For 17 crystals of space group P4mm that contain nitrogen, the lattice parameter a and formation energy shown below come from calculations with PBE, run in Quantum ESPRESSO.

```json
[
  {"crystal": "MoBiN3", "a (Å)": 3.8718, "formation energy (eV/atom)": 0.184},
  {"crystal": "Mn2Ni3Pd3N2", "a (Å)": 4.0046, "formation energy (eV/atom)": 0.142},
  {"crystal": "Ta4BrN", "a (Å)": 3.1876, "formation energy (eV/atom)": -0.289},
  {"crystal": "Sc2GaIn3N6", "a (Å)": 3.2429, "formation energy (eV/atom)": -0.422},
  {"crystal": "NbCr2WN2", "a (Å)": 2.9986, "formation energy (eV/atom)": -0.463},
  {"crystal": "ScMoN3", "a (Å)": 3.7524, "formation energy (eV/atom)": -0.715},
  {"crystal": "Ti2ZnN2", "a (Å)": 3.9182, "formation energy (eV/atom)": -0.824},
  {"crystal": "Ti2CdN2", "a (Å)": 3.9228, "formation energy (eV/atom)": -0.841},
  {"crystal": "Ti2HgN2", "a (Å)": 3.9045, "formation energy (eV/atom)": -0.844},
  {"crystal": "HfNbCr2N2", "a (Å)": 3.0707, "formation energy (eV/atom)": -0.934},
  {"crystal": "Ti3Ta3C4N2", "a (Å)": 3.1073, "formation energy (eV/atom)": -1.015},
  {"crystal": "Ba2ScVN4", "a (Å)": 3.9890, "formation energy (eV/atom)": -1.077},
  {"crystal": "Zr2CN", "a (Å)": 3.2896, "formation energy (eV/atom)": -1.382},
  {"crystal": "Zr2HfVN4", "a (Å)": 3.1916, "formation energy (eV/atom)": -1.516},
  {"crystal": "Zr2HfTaN4", "a (Å)": 3.2061, "formation energy (eV/atom)": -1.522},
  {"crystal": "Hf3Ti5N8", "a (Å)": 4.3867, "formation energy (eV/atom)": -1.714},
  {"crystal": "ScTiN2", "a (Å)": 3.0949, "formation energy (eV/atom)": -1.817}
]
```

- Whatever connection there may be between lattice parameter a and formation energy, it does not show up in these numbers.
- Hf3Ti5N8 tops the list for lattice parameter a with 4.3867 Å, while NbCr2WN2 comes last with 2.9986 Å.
- For lattice parameter a, the 3 crystals that contain tantalum average 3.1670 Å, against 3.6170 Å for the others.